### Calculated minimum direct gap, refractive index, birefringence and maximum zone-centre phonon frequency without LO shift: crystals of space group P4mm that contain oxygen

Each row is one of 9 crystals of space group P4mm that contain oxygen, with its minimum direct gap, refractive index, birefringence and maximum zone-centre phonon frequency without LO shift as calculated with PBEsol in VASP 6.6.1.

```
crystal	minimum direct gap (eV)	long-wavelength refractive index	birefringence, extraordinary less ordinary index	max. phonon at Γ, no LO shift (cm⁻¹)
TiGe2SnO6	2.429	2.498	-0.09	868.1
BaCaTi2O6	2.273	2.490	-0.09	804.7
ZrTiGe2O6	2.611	2.486	-0.08	813.9
SrCaTi2O6	2.403	2.450	-0.08	810.2
KNbO3	2.411	2.409	-0.22	583.8
Ca2TiSnO6	2.552	2.190	-0.04	798.0
SrZrO3	3.618	2.136	-0.02	565.2
SrHfO3	3.978	2.102	0.00	596.3
MgTiO3	3.147	2.057	-0.07	808.5
```

Broadly, crystals with a higher refractive index have a lower birefringence, though not every pair follows this. Take ZrTiGe2O6 and KNbO3, though. The refractive index of ZrTiGe2O6 is higher, 2.486 to 2.409, but its birefringence, at -0.08, is higher than the -0.22 of KNbO3. Look also at SrZrO3 and MgTiO3. With 2.136 against 2.057, SrZrO3 has the higher refractive index, but its birefringence of -0.02 is higher than the -0.07 of MgTiO3, so this pair breaks the tendency as well. Nothing in the table has a refractive index above that of TiGe2SnO6, 2.498, or below that of MgTiO3, 2.057.